# Films that contain aluminium: ionisation energy and band gap

Below are 18 films that contain aluminium. For each, ionisation energy and band gap were calculated with LDA, using VASP.

```
crystal	crystal structure	film	ionisation energy (eV)	band gap (eV)
Al3GaO6(0001)	–	9 Å, Ga at the surface	6.537	3.897
TaAlO4(100)	I-4m2	7.6 Å	7.268	3.087
Li3AlGa2O6(100)	C2/m	12.9 Å	5.499	2.168
AlGaO3(11-20)	R3c	4.9 Å	7.114	2.116
AlAs(10-10)	wurtzite	6.9 Å	5.582	1.510
Al2InSb3(11-20)	P3m1	4.4 Å	5.213	1.271
Al2GaP3(11-20)	P3m1	7.7 Å	5.784	1.208
Al3GaAsP3(11-20)	R3m	7.8 Å	5.717	1.161
GaAlP2(11-20)	P3m1	5.7 Å	5.890	1.071
Al2InAs3(100)	I-4m2	8.2 Å	5.338	0.961
Al4C3(11-20)	R-3m	8.3 Å	4.976	0.942
Al4InSbAs4(010)	Imm2	8.2 Å	5.188	0.775
InAlSb2(11-20)	R3m	8.9 Å	4.942	0.713
Al2BiAs(11-20)	R3m	8.4 Å	4.923	0.664
AlB3As2P2(11-20)	R3m	6.8 Å	5.431	0.509
AlGaSbAs(11-20)	P3m1	6.2 Å	5.266	0.397
Al2InBSb4(11-20)	R3m	10.5 Å	4.746	0.301
AlGa2In2As5(010)	Cm	6.1 Å	5.229	0.196
```

TaAlO4(100) has the highest ionisation energy in the table, 7.268 eV. The lowest ionisation energy belongs to Al2InBSb4(11-20), with 4.746 eV. Where the band gap is larger, the ionisation energy is mostly higher too. Li3AlGa2O6(100) and GaAlP2(11-20) break the trend. The band gap is larger for Li3AlGa2O6(100) (2.168 eV) than for GaAlP2(11-20) (1.071 eV). The ionisation energy is lower for Li3AlGa2O6(100) (5.499 eV) than for GaAlP2(11-20) (5.890 eV). The mean ionisation energy is 6.604 eV for the 4 crystals that contain oxygen. It is 5.302 eV for the rest.